**Density, band gap and lattice parameter a of crystals of space group P-3m1 that contain silver from calculation**

Below are 10 crystals of space group P-3m1 that contain silver. Their density, band gap and lattice parameter a come from PBEsol calculations carried out in CP2K 2026.2.

```
crystal      density (g/cm³)  band gap (eV)   a (Å)
Ag3Bi2                 10.18           0.00  4.6634
Ag5AuSn6                8.57           0.00  4.4076
Ga3Ag2                  7.59           0.00  4.3952
Ba2Ag2BiSb              7.00           0.00  4.9187
LiAgSn2                 6.41           0.00  4.4170
CrAgS2                  5.60           0.35  3.4994
BaMgAg2P2O8             5.28           1.83  5.3667
RbAgI2                  5.08           1.85  4.5840
RbAgBr2                 4.78           1.79  4.3484
RbAgCl2                 4.09           2.16  4.1600
```

One element descends its group in the series RbAgCl2 2.16 eV, RbAgBr2 1.79 eV, RbAgI2 1.85 eV, yet the band gap goes up and down rather than steadily one way. Comparing any two crystals, the one with the higher density usually has the smaller band gap. For BaMgAg2P2O8 and RbAgBr2, the density is 5.28 g/cm³ and 4.78 g/cm³, and the band gap is 1.83 eV and 1.79 eV. Here the crystal with the higher density has the larger band gap, against the tendency. Of the crystals listed, 3 contain rubidium. Their mean band gap is 1.93 eV, compared with 0.31 eV for the others.